Listed here are 9 crystals of three elements with their minimum direct gap, density, formation energy and mean nearest-neighbour distance. These are calculated values, obtained with LDA in SIESTA, not measurements.

| crystal | structure | minimum direct gap (eV) | density (g/cm³) | formation energy (eV/atom) | mean nearest-neighbour distance (Å) |
|---|---|---|---|---|---|
| Cu2AuCl3 | P3m1 | 0.209 | 6.4 | −0.429 | 2.225 |
| GaInN2 | Cm | 0.612 | 6.7 | −0.609 | 1.989 |
| ZnCdTe2 | Pmc2_1 | 0.957 | 5.9 | −0.257 | 2.663 |
| LiZnN | half-Heusler | 0.977 | 5.2 | −0.690 | 2.079 |
| MgCd2Se3 | P3m1 | 1.039 | 5.1 | −0.732 | 2.573 |
| Al3SbAs2 | Cm | 1.057 | 4.0 | −0.364 | 2.484 |
| Al2CO | I-42d | 2.197 | 3.1 | −1.411 | 1.916 |
| YAlN2 | P3m1 | 2.579 | 4.3 | −1.737 | 1.966 |
| K2MgF4 | I4/mmm | 6.900 | 3.0 | −3.506 | 2.125 |

Among these crystals the density is highest for GaInN2 and lowest for K2MgF4, with values of 6.7 g/cm³ and 3.0 g/cm³. Broadly, the minimum direct gap moves against the density: a higher density mostly goes with a smaller minimum direct gap. Compare GaInN2 with Cu2AuCl3: the density of GaInN2 is higher (6.7 g/cm³ against 6.4 g/cm³), while its minimum direct gap is larger (0.612 eV against 0.209 eV). This runs against the tendency. For the 3 crystals that contain aluminium, the mean density comes to 3.8 g/cm³. The remaining crystals give a mean of 5.4 g/cm³.